Results for point defects in crystals that contain titanium: density of states near the Fermi level, change in volume per atom and distance to the site's neighbours

For 11 point defects in crystals that contain titanium, the following table gives the density of states near the Fermi level, change in volume per atom and distance to the site's neighbours as calculated with PBE in GPAW.

```
crystal  crystal structure                                            defect  DOS within 0.4 eV of the Fermi level (states/eV per atom)  change in volume (%)  mean distance to neighbours (Å)
ZrTiSi2             Pmn2_1     25% Hf, −3% biaxial strain in the (001) plane                                                      0.356                  -0.2                            2.738
Ti2PBr               P-6m2  11.1% Se, +2% biaxial strain in the (0001) plane                                                      0.876                  -0.9                            2.688
Ti                     fcc                        Sc-doped, cell of 27 atoms                                                      1.693                   1.2                            2.969
ZrTi2N3               Immm                        Hf-doped, cell of 30 atoms                                                      0.431                  -0.1                            2.204
TiNi                P2_1/m   25% Ag, −1.5% biaxial strain in the (010) plane                                                      1.113                   5.6                            2.701
TiSi2                 Cmcm                                            25% Ga                                                      0.343                   3.4                            2.802
TiNiSi              P4/nmm                                             25% V                                                      0.722                  -1.9                            2.676
Ti3AlC2           P6_3/mmc                                             25% B                                                      0.459                   2.2                            2.209
TiSi                  Pnma                                            25% Hf                                                      0.401                   4.2                            2.709
TiMoCS               P-6m2                                             25% P                                                      0.501                  -0.6                            2.535
TiAg                P4/nmm                                            25% In                                                      0.695                   2.9                            2.985
```

The density of states near the Fermi level ranges from 0.343 states/eV per atom for TiSi2 with 25% Ga to 1.693 states/eV per atom for Sc-doped Ti. In this table, the change in volume per atom does not follow the density of states near the Fermi level in any clear way.